The table that follows reports the elastic constant C12, elastic constant C13 and transverse speed of sound of 14 crystals of space group P3m1, each calculated with PBE in VASP.

| crystal | C12 (GPa) | C13 (GPa) | transverse speed of sound (km/s) |
|---|---|---|---|
| Mg3HgS4 | 45.44 | 38.4 | 2.280 |
| Zn2Hg2SeS3 | 43.28 | 37.7 | 1.839 |
| MgHgS2 | 44.70 | 36.2 | 1.884 |
| AlInP2 | 47.86 | 35.3 | 3.211 |
| ZnCdSeS | 39.12 | 35.2 | 2.035 |
| In2BAs3 | 45.34 | 35.1 | 2.148 |
| ZnCd2Se3 | 34.73 | 32.3 | 1.811 |
| Ga2InAs2P | 34.34 | 29.3 | 2.688 |
| MgHgSe2 | 37.26 | 29.1 | 1.611 |
| ZnHg2Te2S | 37.84 | 27.7 | 1.047 |
| ZnBeTeSe | 36.33 | 26.2 | 2.538 |
| HgSiBiN | 38.87 | 26.0 | 1.368 |
| Li3LaAsP | 22.42 | 22.8 | 3.236 |
| MgHgTe2 | 28.28 | 21.5 | 1.475 |

The elastic constant C12 and the elastic constant C13 largely move together, so a higher elastic constant C12 mostly comes with a higher elastic constant C13. Compare HgSiBiN with ZnCd2Se3. The elastic constant C12 is higher for HgSiBiN (38.87 GPa against 34.73 GPa), but the elastic constant C13 of HgSiBiN is lower (26.0 GPa against 32.3 GPa).

Averaged over the 3 crystals that contain tellurium, the elastic constant C13 is 25.1 GPa, compared with 32.5 GPa for the remaining ones. ZnCdSeS and HgSiBiN have nearly the same elastic constant C12 (39.12 GPa and 38.87 GPa), but their elastic constant C13 differs clearly, at 35.2 GPa and 26.0 GPa.